### Point defects in crystals that contain strontium, with calculated distance to the site's neighbours and change in volume per atom

Each row holds one of 18 point defects in crystals that contain strontium. The columns give the distance to the site's neighbours and change in volume per atom, calculated with PET-OMat-S in UPET.

| crystal | crystal structure | defect | mean distance to neighbours (Å) | change in volume (%) |
|---|---|---|---|---|
| Sr3SnO | Pm-3m | Sb-doped, cell of 35 atoms | 3.696 | -0.2 |
| Sr2Al7In | C222 | 16.7% Ba | 3.568 | 1.0 |
| SrAl4 | I4/mmm | Ca-doped, cell of 25 atoms | 3.480 | -0.9 |
| SrCd | CsCl type | 6.25% Zr | 3.154 | -3.1 |
| SrEuMg4Sb4 | P2/m | 25% Ge | 2.756 | -3.8 |
| SrCaTi2O6 | I-42m | 16.7% Cl | 2.630 | 20.3 |
| SrCuP | P6_3/mmc | 12.5% Cd | 2.538 | 3.0 |
| Sr2CaO3 | P-3m1 | 8.33% N, −2.4% biaxial strain in the (0001) plane | 2.532 | 0.7 |
| SrCaAsI | Pmm2 | 12.5% Ag, +1% biaxial strain in the (001) plane | 2.515 | 0.4 |
| SrZnNF | P4/nmm | 25% La | 2.434 | -0.9 |
| SrCuSeF | P4/nmm | 25% Na | 2.344 | -0.1 |
| Sr2NCl | R-3m | In-doped, cell of 28 atoms | 2.298 | -0.8 |
| SrTiO3 | Amm2 | Bi-doped, cell of 30 atoms | 2.205 | 7.4 |
| SrMgF4 | Cmc2_1 | Li-doped, cell of 24 atoms | 2.066 | 0.4 |
| BaSrTi2O6 | Amm2 | Ta-doped, cell of 30 atoms | 2.004 | -0.2 |
| Sr3V2O8 | R-3m | Ta-doped, cell of 26 atoms | 1.856 | 2.8 |
| SrCu2O2 | I4_1/amd | N-doped, cell of 30 atoms | 1.824 | -0.2 |
| SrSi6N8 | Imm2 | O-doped, cell of 30 atoms | 1.685 | -0.1 |

The distance to the site's neighbours and the change in volume per atom show no clear relation in this table. The distance to the site's neighbours ranges from 1.685 Å for O-doped SrSi6N8 to 3.696 Å for Sb-doped Sr3SnO.